Computed shear modulus, maximum zone-centre phonon frequency without LO shift, Debye temperature and Poisson's ratio of crystals of three elements

The table below lists the shear modulus, maximum zone-centre phonon frequency without LO shift, Debye temperature and Poisson's ratio of 7 crystals of three elements, all calculated with MACE-MPA-0 in MACE.

```
crystal,shear modulus (GPa),"max. phonon at Γ, no LO shift (cm⁻¹)",elastic Debye temperature (K),Poisson's ratio
SnSiO4 (P2_12_12),118.2,776,692.9,0.28
Be3CoO4 (Amm2),62.5,845,675.1,0.33
Ca2GeO4 (Pbam),68.2,616,579.3,0.27
Zr3GeO8 (P-43m),81.6,712,558.1,0.34
LiInS2 (R-3m),33.7,288,356.5,0.24
ZnFe6Ge (P2/m),46.4,263,350.9,0.36
CoCu2Pt (Pmmm),60.3,221,315.7,0.34
```

There is a tendency here: where the Debye temperature is higher, the maximum zone-centre phonon frequency without LO shift is mostly higher as well. SnSiO4 does not fit this tendency: its Debye temperature is higher than that of Be3CoO4 (692.9 K against 675.1 K), yet its maximum zone-centre phonon frequency without LO shift is lower (776 cm⁻¹ against 845 cm⁻¹). No crystal in the table exceeds Be3CoO4 in maximum zone-centre phonon frequency without LO shift, which reaches 845 cm⁻¹ there, and none falls below CoCu2Pt, at 221 cm⁻¹.